### Computed maximum shift of a host atom, outward shift of the neighbours and gap between filled and empty levels across point defects in crystals that contain chlorine

Calculated with PBEsol in VASP 6.6.1, the maximum shift of a host atom, outward shift of the neighbours and gap between filled and empty levels of 18 point defects in crystals that contain chlorine are collected in the table below.

| crystal | crystal structure | defect | max. shift of a host atom (Å) | mean outward shift of neighbours (Å) | gap between filled and empty levels (eV) |
|---|---|---|---|---|---|
| MgAg6Cl8 | Fm-3m | Cl vacancy (6-fold site), cell of 29 atoms | 0.92 | -0.692 | 0.000 |
| Cu4BN2Cl | P4/mmm | N vacancy, cell of 31 atoms | 0.32 | -0.251 | 0.000 |
| BiSeCl | Pnma | Se vacancy, cell of 23 atoms | 0.38 | -0.164 | 1.460 |
| Mg4AsBr3Cl2 | P-62m | Cl-on-Br antisite, cell of 30 atoms | 0.12 | -0.077 | 1.981 |
| Cs2AgSbCl6 | Fm-3m | Cl vacancy, cell of 29 atoms | 0.34 | -0.043 | 0.000 |
| LaTeCl | Pnma | Cl vacancy, cell of 23 atoms | 0.19 | -0.027 | 0.000 |
| Na3BrCl2 | I4/mmm | Na vacancy (next to 4 Br and 2 Cl), cell of 29 atoms | 0.12 | -0.008 | 0.000 |
| NaCl | rock salt | Cl vacancy, cell of 53 atoms | 0.00 | -0.002 | 0.446 |
| K2PtCl4 | P4/mmm | K vacancy, cell of 27 atoms | 0.15 | 0.062 | 0.000 |
| Cs2ScAgCl6 | Fm-3m | Cs vacancy, cell of 29 atoms | 0.11 | 0.068 | 0.000 |
| LiCl | R-3m | Li vacancy, +1% biaxial strain in the (111) plane, cell of 31 atoms | 0.08 | 0.076 | 0.000 |
| YH2Cl | P6/mmm | Cl vacancy, cell of 31 atoms | 0.16 | 0.081 | 0.000 |
| Na4TlBrCl4 | R-3m | Br-on-Cl antisite (next to 3 Na and 3 Tl), cell of 30 atoms | 0.09 | 0.081 | 3.329 |
| CsTlICl | P4mm | Cs vacancy, cell of 31 atoms | 0.25 | 0.128 | 0.000 |
| MgCdCl4 | – | Mg vacancy, sheet, cell of 23 atoms | 0.21 | 0.152 | 0.024 |
| Cs3P2Cl9 | P-3m1 | P vacancy, cell of 27 atoms | 0.46 | 0.165 | 0.000 |
| K4ICl3 | Pm-3m | K vacancy (next to 6 Cl), cell of 31 atoms | 0.20 | 0.203 | 0.000 |
| Cu3TeS3Cl | R3m | Cl vacancy, cell of 31 atoms | 0.33 | 0.326 | 0.000 |

The Cl vacancy in Cu3TeS3Cl has the largest outward shift of the neighbours, 0.326 Å, while the Cl vacancy in MgAg6Cl8 has the smallest, -0.692 Å. Sorting by the gap between filled and empty levels leaves the outward shift of the neighbours without a clear pattern.